### Computed ionisation energy, electron affinity and minimum direct gap for a set of films that contain hydrogen

The following data cover 8 films that contain hydrogen. For each crystal they give the ionisation energy, electron affinity and minimum direct gap, calculated with PBEsol in VASP. The crystal structures were relaxed beforehand with PBE.

| crystal | crystal structure | film | ionisation energy (eV) | electron affinity (eV) | minimum direct gap (eV) |
|---|---|---|---|---|---|
| AlHO2(110) | Pnma | 6.9 Å | 5.974 | 2.868 | 3.41 |
| CsH(110) | CsCl type | 21.8 Å | 2.853 | 0.707 | 2.46 |
| CaHF(110) | half-Heusler | 9.7 Å | 4.798 | 0.909 | 4.27 |
| Rb2KScH6(110) | Fm-3m | 13.0 Å | 4.622 | 2.049 | 2.58 |
| Na3HF2(100) | C2/m | 15.1 Å | 4.464 | 0.863 | 3.69 |
| Li5H2I3(110) | – | 11 Å, H at the surface | 4.125 | 1.343 | 2.78 |
| SrH2(111) | fluorite | 16.9 Å | 3.909 | 2.926 | 2.56 |
| SrCaH4(100) | Pmn2_1 | 9.3 Å | 4.325 | 1.276 | 3.24 |

Crystals with a larger minimum direct gap tend to have a higher ionisation energy. A counterexample is found in SrCaH4(100) and Rb2KScH6(110). With 3.24 eV against 2.58 eV, SrCaH4(100) has the larger minimum direct gap. With 4.325 eV against 4.622 eV, its ionisation energy is still lower than that of Rb2KScH6(110).